# Data on films that contain tellurium: minimum direct gap and ionisation energy

Listed here are 17 films that contain tellurium together with their minimum direct gap and ionisation energy, which were computed with PBE0@PBE using GPAW. The crystal structures used here had been relaxed beforehand with PBE.

```
crystal           crystal structure                     film  minimum direct gap (eV)  ionisation energy (eV)
Zn2TeSe(11-20)                  R3m                    4.2 Å                      3.9                     6.6
RuTe2(001)                     Pa-3                    9.7 Å                      1.8                     5.7
Cd2TeS(11-20)                   R3m                    6.7 Å                      2.9                     6.4
CdTe(10-10)                       –  12 Å, Te at the surface                      2.5                     6.1
MgZnTe2(11-20)                 P3m1                    8.9 Å                      3.6                     6.5
Ga4TeSe5(010)                     –  12 Å, Te at the surface                      2.7                     6.2
Zn3TeSeS(11-20)                P3m1                    8.2 Å                      3.3                     6.5
KNaTe(001)                     Pnma                    4.7 Å                      3.2                     4.1
Zn3TeSe2(10-10)                   –  10 Å, Te at the surface                      2.6                     5.9
MgZnCdTe3(11-20)               P3m1                    9.1 Å                      3.2                     6.3
MgZnCd2Te4(010)                  Cm                    4.6 Å                      3.6                     6.4
ZnTe(110)               zinc blende                   10.9 Å                      3.1                     6.1
ZnCd2Te2S(010)                   Cm                    6.6 Å                      3.1                     6.4
Mg3TeSeS(11-20)                P3m1                    6.4 Å                      3.8                     6.5
HfGeTe4(110)                 Cmc2_1                   11.5 Å                      1.7                     5.4
SnPbTeSe(11-20)                 R3m                    4.5 Å                      2.4                     5.4
MgTe(10-10)                  P6_3mc                    8.0 Å                      3.5                     6.5
```

In general, a larger minimum direct gap goes along with a higher ionisation energy in this set. KNaTe(001) and CdTe(10-10) go against this: KNaTe(001) has the larger minimum direct gap of the two (3.2 eV against 2.5 eV), yet its ionisation energy is lower (4.1 eV against 6.1 eV). The 5 crystals that contain magnesium have a mean minimum direct gap of 3.5 eV, while the remaining ones average 2.8 eV. The minimum direct gap is largest for Zn2TeSe(11-20), at 3.9 eV, and smallest for HfGeTe4(110), at 1.7 eV.